**Values of Poisson's ratio and transverse speed of sound across crystals that contain oxygen**

Calculations with MACE-MPA-0 in MACE give the Poisson's ratio and transverse speed of sound of 9 crystals that contain oxygen, collected in the table.

| crystal | structure | Poisson's ratio | transverse speed of sound (km/s) |
|---|---|---|---|
| Sr4TiSnO8 | C2/m | 0.28 | 3.4 |
| BaCd3O4 | Pm-3m | 0.31 | 2.6 |
| Cd2SeSO8 | C2/m | 0.31 | 2.3 |
| LiInSi2O6 | Pmm2 | 0.31 | 3.7 |
| Ba3SrI4O2 | Cm | 0.33 | 1.3 |
| La4HfTi3O14 | R-3m | 0.30 | 3.7 |
| Zn4SiGe3O12 | R3 | 0.28 | 4.1 |
| Ba3HfSn2O9 | P4/mmm | 0.24 | 3.4 |
| TiO2 | I4_1/amd | 0.36 | 3.9 |

The Poisson's ratio and the transverse speed of sound show no clear relation in this table. At the extremes of Poisson's ratio lie TiO2, with 0.36, and Ba3HfSn2O9, with 0.24.